## Crystals of three elements and their volume per atom and formation energy

For each of 12 crystals of three elements, the volume per atom and formation energy were calculated using PBEsol as implemented in Quantum ESPRESSO 7.5, and the results are collected in the following table.

```
crystal	structure	volume per atom (Å³)	formation energy (eV/atom)
NaLiSi2	Imm2	25.29	0.3064
ZnNiAg2	P4/mmm	14.18	0.0196
CoCuPt2	I-4m2	13.13	-0.0268
Ge3SnTe4	Cmmm	26.94	-0.1299
ZnSiP2	R3m	18.86	-0.1965
Cu3AuO2	R-3m	13.60	-0.2688
RbK3Bi8	P-4m2	35.25	-0.3126
BaSn2Sb2	P-3m1	33.99	-0.3669
Nb4Sb2O	P-6m2	18.28	-0.4402
ZrTaC2	P4/nmm	11.75	-0.8150
Cs4MoS4	P-43m	35.81	-0.9182
Na3LiO2	R-3m	18.21	-1.1249
```

Across the table, the volume per atom is largest for Cs4MoS4 (35.81 Å³) and smallest for ZrTaC2 (11.75 Å³). Within this set, the volume per atom shows no systematic dependence on the formation energy.